For 13 crystals that contain barium, the maximum atomic spin moments were calculated with LDA using Quantum ESPRESSO 7.5. The results are tabulated below. Structures used here came from an earlier relaxation with PBE. Mean atomic masses were taken from the formulas, not from the calculations.

| crystal | max. spin moment of an atom (μB) | mean atomic mass (u) |
|---|---|---|
| Ba2CuSe3 (P-6) | 0.00 | 95.85 |
| Ba3NiP2O (P4/mmm) | 0.00 | 78.38 |
| Ba2NbRuO6 (P4/mmm) | 0.57 | 56.46 |
| Ba2HfVO6 (P4/mmm) | 0.58 | 60.01 |
| BaRuO3 (cubic perovskite) | 0.63 | 57.28 |
| BaRu2PbO6 (I-42m) | 0.72 | 64.27 |
| BaSrRu2O6 (Imm2) | 0.80 | 52.31 |
| Ba2NiMoO6 (Fm-3m) | 1.54 | 52.53 |
| Ba2HfCrO6 (P4/mmm) | 1.62 | 60.11 |
| Ba2HfMnO6 (P4/mmm) | 2.47 | 60.41 |
| Ba2CoMoO6 (Fm-3m) | 2.51 | 52.55 |
| Ba2NbFeO6 (P4/mmm) | 3.28 | 51.94 |
| Ba2FeMoO6 (Fm-3m) | 3.52 | 52.24 |

- Averaged over the 3 crystals that contain molybdenum, the maximum atomic spin moment was 2.52 μB, against 1.07 μB for the rest.
- A larger maximum atomic spin moment tended to go with a lower mean atomic mass in this table.
- Against this tendency, the mean atomic mass of Ba2HfMnO6 (60.41 u) was higher than that of Ba2NbRuO6 (56.46 u), even though Ba2HfMnO6 had the larger maximum atomic spin moment (2.47 μB against 0.57 μB).

Not all of these crystals have necessarily been made. Some exist only on paper, and the calculations did not decide the question.